For this report I calculated the mean nearest-neighbour distance and Young's modulus of 10 crystals of space group R3m with MACE-MPA-0, using MACE, and the results are collected in the table.

```
crystal	mean nearest-neighbour distance (Å)	Young's modulus (GPa)
Al4InSb5	2.70	59.20
ZnGaIn3CdO8	2.09	131.36
AlCuTe2	2.60	47.36
TiVSiC	2.20	187.55
CoNiSi2Ge2	2.34	132.66
ScAlGa2N4	2.12	296.80
ZnCuO2	1.98	64.47
Al4SbAsP2	2.43	89.56
RbYb2TlSe2S2	2.88	19.81
SiGe2Pb	2.50	50.55
```

The mean nearest-neighbour distance ranges from 1.98 Å for ZnCuO2 to 2.88 Å for RbYb2TlSe2S2. There is a rough trend in the table. The crystals with a larger mean nearest-neighbour distance usually have a lower Young's modulus. An example that breaks the pattern is TiVSiC compared with ZnCuO2. Its mean nearest-neighbour distance (2.20 Å) is larger than that of ZnCuO2 (1.98 Å), and still its Young's modulus (187.55 GPa) is higher than the 64.47 GPa of ZnCuO2.

Calculations of this kind say nothing about whether all of these crystals can be made, and a few of them have only been described on paper.